# Computed mean nearest-neighbour distance and surface energy, films with (001) faces

This table holds mean nearest-neighbour distance and surface energy of 10 films with (001) faces, each computed with LDA using Quantum ESPRESSO 7.5.

```
crystal,crystal structure,film,mean nearest-neighbour distance (Å),surface energy (J/m²)
Nb2W3Mo2(001),C2/m,14.0 Å,2.6371,3.98
Pt(001),fcc,5.9 Å,2.7102,2.46
LaTaO4(001),P2_1/c,7.6 Å,1.9676,1.11
RuP4(001),P-1,18.5 Å,2.2016,1.87
TiAl2(001),I4_1/amd,17.9 Å,2.6845,1.84
ZrS(001),P4/nmm,5.4 Å,2.5680,0.53
TiSi(001),Pnma,9.8 Å,2.4293,2.85
PdSi(001),Pnma,12.1 Å,2.4017,1.92
TiNi(001),Cmcm,9.2 Å,2.4644,2.07
GaInBi2(001),P-4m2,14.2 Å,2.9535,0.35
```

Of all entries, Nb2W3Mo2(001) has the highest surface energy at 3.98 J/m², while GaInBi2(001) has the lowest at 0.35 J/m². No clear link between the surface energy and the mean nearest-neighbour distance is visible here. With almost equal surface energy, 1.87 J/m² for RuP4(001) and 1.84 J/m² for TiAl2(001), the two still differ clearly in mean nearest-neighbour distance, at 2.2016 Å and 2.6845 Å.